**Distance to the site's neighbours and change in volume per atom of phosphorus-doped crystals**

The table below lists the distance to the site's neighbours and change in volume per atom of 11 phosphorus-doped crystals, as calculated with PBEsol in the unnamed code.

```json
[
  {"crystal": "Ag3SeNO3", "crystal structure": "R3c", "defect": "P-doped, cell of 32 atoms", "mean distance to neighbours (Å)": 1.584, "change in volume (%)": -2.5},
  {"crystal": "ZnCoPt2O4", "crystal structure": "P2/m", "defect": "P-doped, cell of 32 atoms", "mean distance to neighbours (Å)": 2.169, "change in volume (%)": 2.9},
  {"crystal": "AlN", "crystal structure": "zinc blende", "defect": "P-doped, cell of 54 atoms", "mean distance to neighbours (Å)": 2.175, "change in volume (%)": 2.8},
  {"crystal": "Ga2Te3", "crystal structure": "I4_1md", "defect": "P-doped, cell of 30 atoms", "mean distance to neighbours (Å)": 2.303, "change in volume (%)": -1.3},
  {"crystal": "TiO2", "crystal structure": "Pnma", "defect": "P-doped, cell of 24 atoms", "mean distance to neighbours (Å)": 2.395, "change in volume (%)": 5.0},
  {"crystal": "SiGe9", "crystal structure": "I-4", "defect": "P-doped, cell of 40 atoms", "mean distance to neighbours (Å)": 2.416, "change in volume (%)": 1.0},
  {"crystal": "InN", "crystal structure": "zinc blende", "defect": "P-doped, cell of 32 atoms", "mean distance to neighbours (Å)": 2.444, "change in volume (%)": 3.2},
  {"crystal": "Sc2C", "crystal structure": "CdI2 type", "defect": "P-doped, cell of 27 atoms", "mean distance to neighbours (Å)": 2.476, "change in volume (%)": 2.8},
  {"crystal": "WSi2", "crystal structure": "P6_222", "defect": "P-doped, cell of 27 atoms", "mean distance to neighbours (Å)": 2.612, "change in volume (%)": 0.1},
  {"crystal": "Pb3SeS2", "crystal structure": "P-1", "defect": "P-doped, cell of 36 atoms", "mean distance to neighbours (Å)": 2.888, "change in volume (%)": -0.9},
  {"crystal": "La6Bi3SbAs2", "crystal structure": "C2/m", "defect": "P-doped, cell of 36 atoms", "mean distance to neighbours (Å)": 3.100, "change in volume (%)": -1.4}
]
```

Knowing the distance to the site's neighbours of a crystal in this table does not allow a reliable estimate of its change in volume per atom. Averaged over the 3 crystals that contain oxygen, the distance to the site's neighbours is 2.049 Å. For the remaining crystals the mean is 2.552 Å. The largest distance to the site's neighbours is found for P-doped La6Bi3SbAs2 and the smallest for P-doped Ag3SeNO3.